## A computational survey of minimum optical phonon frequency, bulk modulus and density in crystals of space group C2/m that contain ruthenium

For 8 crystals of space group C2/m that contain ruthenium, the minimum optical phonon frequency, bulk modulus and density were determined by calculation. The method was MACE-MPA-0 and the code was MACE 0.3.16.

```
crystal    min. optical phonon at Γ (cm⁻¹)  bulk modulus (GPa)  density (g/cm³)
CoNiRu                                 132              227.85             10.0
CoIr2Ru                                106              325.13             16.6
Cr2AuRuO4                               82              163.93              7.9
NiRuSi4                                 82              169.27              5.3
LaYRu4P4                                76              131.75              7.6
LaYRu4As4                               51              124.97              8.4
LaYRu4Sb4                               47              112.03              8.7
TiRuSb2O6                             -259              114.55              6.2
```

CoNiRu shows the highest minimum optical phonon frequency of the set (132 cm⁻¹). At the other end lies TiRuSb2O6, with -259 cm⁻¹. In broad terms, the minimum optical phonon frequency tends to be higher where the bulk modulus is higher. Comparing CoIr2Ru with CoNiRu illustrates a departure from the trend. With a bulk modulus of 325.13 GPa against 227.85 GPa, CoIr2Ru might be expected to follow the pattern, yet its minimum optical phonon frequency of 106 cm⁻¹ is lower than the 132 cm⁻¹ found for CoNiRu. The series LaYRu4P4 76 cm⁻¹, LaYRu4As4 51 cm⁻¹, LaYRu4Sb4 47 cm⁻¹ differs only in one element, taken from successive rows of the same group, and shows a steady decrease in the minimum optical phonon frequency. Imaginary phonon frequencies appear in the table as negative values. Their occurrence demonstrates that the structure is not stable in the form considered.